Computed maximum atomic spin moment and gap between filled and empty levels of selected point defects in crystals that contain germanium

Below are the maximum atomic spin moment and gap between filled and empty levels of 8 point defects in crystals that contain germanium. They were calculated, not measured. The method was TASK, and the program was GPAW 26.7.0. The geometries come from a prior relaxation with PBE.

| crystal | crystal structure | defect | max. spin moment of an atom (μB) | gap between filled and empty levels (eV) |
|---|---|---|---|---|
| ZnGeO3 | R-3 | 25% Ga | 0.1 | 0.000 |
| Ge5SnN8 | R-3m | 20% Ga | 0.1 | 0.000 |
| TiGeSn2Se8 | P-4 | In-doped, cell of 24 atoms | 0.1 | 0.000 |
| GeSeS | Cc | 25% Ga | 0.2 | 0.313 |
| HfGeO4 | I4_1/a | V-doped, cell of 24 atoms | 1.2 | 0.922 |
| Hf3GeO8 | P-43m | F interstitial, cell of 25 atoms | 0.1 | 0.000 |
| GeSe2 | I-42d | Cl-doped, cell of 24 atoms | 0.1 | 0.635 |
| Si4GeC5 | I-4m2 | C interstitial, cell of 51 atoms | 0.3 | 0.319 |

In most pairs of crystals, the one with the larger maximum atomic spin moment also has the larger gap between filled and empty levels. GeSeS with 25% Ga and Cl-doped GeSe2 go against this tendency. GeSeS with 25% Ga has the larger maximum atomic spin moment, 0.2 μB against 0.1 μB. Yet its gap between filled and empty levels is smaller, 0.313 eV against 0.635 eV.